## Mean nearest-neighbour distance, net spin moment per atom and surface energy of films that contain palladium

For 11 films that contain palladium, the mean nearest-neighbour distance, net spin moment per atom and surface energy given below were calculated with PBE, using Quantum ESPRESSO 7.5.

```
crystal        crystal structure    film  mean nearest-neighbour distance (Å)  net moment per atom (μB)  surface energy (J/m²)
Ni3Pd2(001)                 Immm  20.3 Å                                 2.50                     0.567                  1.560
FePd3(100)                  Pmmn   8.9 Å                                 2.66                     1.036                  1.444
Co2Pd(11-20)           CdI2 type   3.9 Å                                 2.41                     1.408                  1.907
CoNiPd(11-20)               P3m1   6.6 Å                                 2.43                     1.020                  1.768
CoPd(11-20)                 R-3m   6.7 Å                                 2.51                     1.145                  1.713
MnCoPd2(110)                Pmmm   8.9 Å                                 2.57                     1.646                  1.462
Fe2CoPd(110)              P4/mmm   7.8 Å                                 2.47                     2.015                  1.997
FePd(11-20)                 R-3m   6.8 Å                                 2.58                     1.710                  1.678
NiPd(100)                   Pmmn   9.4 Å                                 2.50                     0.538                  1.766
Co6Pd(100)                  C2/m  12.6 Å                                 2.45                     1.569                  2.119
MnFeNiPd(100)               Ama2   8.6 Å                                 2.48                     1.996                  1.528
```

The largest and smallest values of the net spin moment per atom are those of Fe2CoPd(110) (2.015 μB) and NiPd(100) (0.538 μB). The surface energy does not vary in any consistent way with the net spin moment per atom among these crystals.